Density of states near the Fermi level and work function for a set of films that contain zirconium

Below are 8 films that contain zirconium. Their density of states near the Fermi level and work function come from PBE calculations run in SIESTA. All structures used here come from an earlier relaxation with PBEsol.

| crystal | crystal structure | film | DOS within 0.2 eV of the Fermi level (states/eV per atom) | work function (eV) |
|---|---|---|---|---|
| ZrNb2CN2(001) | I4/mmm | 20.0 Å | 0.347 | 2.788 |
| Zr4AlPb(11-20) | P-6m2 | 5.0 Å | 1.362 | 3.674 |
| Zr4AuP(101) | P4/mcc | 6.2 Å | 1.144 | 2.934 |
| ZrRu2(10-10) | P6_3/mmc | 13.3 Å | 1.300 | 3.341 |
| Zr2CN(10-10) | R-3m | 5.7 Å | 0.595 | 3.317 |
| ZrTiSiGe(010) | P2_1/m | 7.4 Å | 0.634 | 3.449 |
| Zr2Ni(101) | I4/mcm | 4.0 Å | 1.158 | 2.874 |
| ZrHfSe4(11-20) | R-3m | 9.9 Å | 0.152 | 4.804 |

Knowing the work function of a crystal in this set says little about its density of states near the Fermi level. The density of states near the Fermi level ranges from 0.152 states/eV per atom for ZrHfSe4(11-20) up to 1.362 states/eV per atom for Zr4AlPb(11-20). For ZrRu2(10-10) the work function is 3.341 eV and the density of states near the Fermi level 1.300 states/eV per atom. For Zr2CN(10-10) the work function is about the same, 3.317 eV, but the density of states near the Fermi level is 0.595 states/eV per atom.